# Ionisation energy, maximum atomic spin moment and band gap of films that contain oxygen

Here we look at 8 films that contain oxygen. For each one, r2SCAN calculations in the unnamed plane-wave code gave the ionisation energy, maximum atomic spin moment and band gap shown in the table.

| crystal | crystal structure | film | ionisation energy (eV) | max. spin moment of an atom (μB) | band gap (eV) |
|---|---|---|---|---|---|
| Ba3IrO6(010) | C2/m | 12.0 Å | 3.9 | 1.355 | 0.5 |
| NbNiO4(001) | P2/c | 9.9 Å | 7.6 | 0.856 | 0.6 |
| Ba2CuP2O8(001) | C2/m | 19.8 Å | 5.5 | 0.699 | 1.3 |
| MgCuO3(0001) | R-3 | 9.1 Å | 8.0 | 0.903 | 0.5 |
| Mg4VO5(001) | I4/m | 4.2 Å | 1.9 | 2.384 | 0.3 |
| BaY2NiO5(100) | Immm | 3.7 Å | 4.0 | 1.601 | 2.2 |
| Nb2Cu3O8(010) | P-1 | 4.8 Å | 8.2 | 0.671 | 1.1 |
| MoO2(311) | fluorite | 8.9 Å | 4.9 | 1.428 | 0.8 |

As a rule, the higher the ionisation energy, the smaller the maximum atomic spin moment, though not without exceptions. Not every pair follows this. For MgCuO3(0001) and Ba2CuP2O8(001) the ionisation energy is 8.0 eV and 5.5 eV, and the maximum atomic spin moment is 0.903 μB and 0.699 μB, so MgCuO3(0001) has the higher ionisation energy but the larger maximum atomic spin moment. Mg4VO5(001) has the largest maximum atomic spin moment, 2.384 μB, and Nb2Cu3O8(010) the smallest, 0.671 μB.